Listed below are 7 crystals of space group P4/nmm together with their elastic constant C44, lattice parameter a and band gap. Each value is the result of an LDA calculation performed in CP2K.

| crystal | C44 (GPa) | a (Å) | band gap (eV) |
|---|---|---|---|
| ZrSiS | 97 | 3.495 | 0.00 |
| ZrGeTe | 81 | 3.821 | 0.00 |
| ZrSnTe | 64 | 4.013 | 0.00 |
| SnO | 31 | 3.775 | 0.00 |
| BiClO | 27 | 3.881 | 2.40 |
| BiBrO | 25 | 3.916 | 1.95 |
| BiIO | 14 | 3.973 | 1.40 |

No crystal in the table exceeds the elastic constant C44 of ZrSiS, which is 97 GPa, and none falls below that of BiIO, which is 14 GPa. Crystals with a larger band gap tend to have a lower elastic constant C44, although the relation is not strict. One departure from the trend concerns BiClO and BiIO. With a band gap of 2.40 eV, BiClO lies above BiIO at 1.40 eV, but its elastic constant C44, 27 GPa, is higher than that of BiIO, 14 GPa. For the 4 crystals that contain oxygen, the elastic constant C44 averages 24 GPa. The corresponding figure for the other crystals is 81 GPa.